Minimum optical phonon frequency, density of states near the Fermi level and maximum zone-centre phonon frequency without LO shift computed for crystals of three elements

The table lists the minimum optical phonon frequency, density of states near the Fermi level and maximum zone-centre phonon frequency without LO shift of 11 crystals of three elements. All values were calculated with PBEsol in GPAW.

```
crystal	structure	min. optical phonon at Γ (cm⁻¹)	DOS within 0.2 eV of the Fermi level (states/eV per atom)	max. phonon at Γ, no LO shift (cm⁻¹)
InAgSe2	P3m1	26	0.185	213
TiTaNb2	P4mm	94	1.615	232
TiTaMo2	P4mm	124	1.014	281
AlCuAg	P3m1	84	0.304	296
FeRu2Si	Heusler	224	0.718	308
BaLi2Ga2	I4/mmm	78	0.396	316
Ti2CuRu	P4/mmm	147	0.975	321
Al2CuPt	P-6m2	83	0.340	342
SrAl2Ga2	C2/m	48	0.246	391
HfBe2Co	Heusler	164	0.449	539
Mn3AlC	Pm-3m	208	0.712	763
```

The data show a tendency for the density of states near the Fermi level and the minimum optical phonon frequency to move together. A crystal with a higher density of states near the Fermi level mostly has a higher minimum optical phonon frequency. The trend does not hold for TiTaNb2 relative to Mn3AlC. The density of states near the Fermi level is higher for TiTaNb2 (1.615 states/eV per atom) than for Mn3AlC (0.712 states/eV per atom). The minimum optical phonon frequency of TiTaNb2 (94 cm⁻¹) is nonetheless lower than that of Mn3AlC (208 cm⁻¹). TiTaMo2 likewise breaks the pattern relative to FeRu2Si. It has the higher density of states near the Fermi level of the two, 1.014 states/eV per atom compared with 0.718 states/eV per atom. Its minimum optical phonon frequency is nonetheless lower, 124 cm⁻¹ compared with 224 cm⁻¹. The density of states near the Fermi level ranges from 0.185 states/eV per atom for InAgSe2 to 1.615 states/eV per atom for TiTaNb2.